Here you will find 15 crystals with the cubic perovskite structure, each with its maximum zone-centre phonon frequency without LO shift and band gap. None of these values are measured. They come from PBEsol calculations run in VASP.

| crystal | max. phonon at Γ, no LO shift (cm⁻¹) | band gap (eV) |
|---|---|---|
| BaWO3 | 600.87 | 0.00 |
| YFeO3 | 749.45 | 0.00 |
| BaCuF3 | 374.16 | 0.00 |
| RbAgF3 | 436.29 | 0.00 |
| KSnH3 | 555.33 | 0.00 |
| LaAlSe3 | 321.49 | 0.00 |
| AlAgO3 | 774.74 | 0.00 |
| PbGeO3 | 558.47 | 0.00 |
| CaCuH3 | 1205.81 | 0.00 |
| BaZrS3 | 340.83 | 0.37 |
| KNbO3 | 487.04 | 1.51 |
| LiCdCl3 | 273.37 | 1.76 |
| CsTaO3 | 421.94 | 1.78 |
| LuGaO3 | 757.91 | 2.97 |
| BaZrO3 | 500.23 | 3.16 |

We see no clear connection between the maximum zone-centre phonon frequency without LO shift and the band gap of these crystals. The highest maximum zone-centre phonon frequency without LO shift here is that of CaCuH3, 1205.81 cm⁻¹, and the lowest is that of LiCdCl3, 273.37 cm⁻¹. YFeO3 (749.45 cm⁻¹) and LuGaO3 (757.91 cm⁻¹) are close in maximum zone-centre phonon frequency without LO shift, but their band gaps differ clearly, at 0.00 eV and 2.97 eV.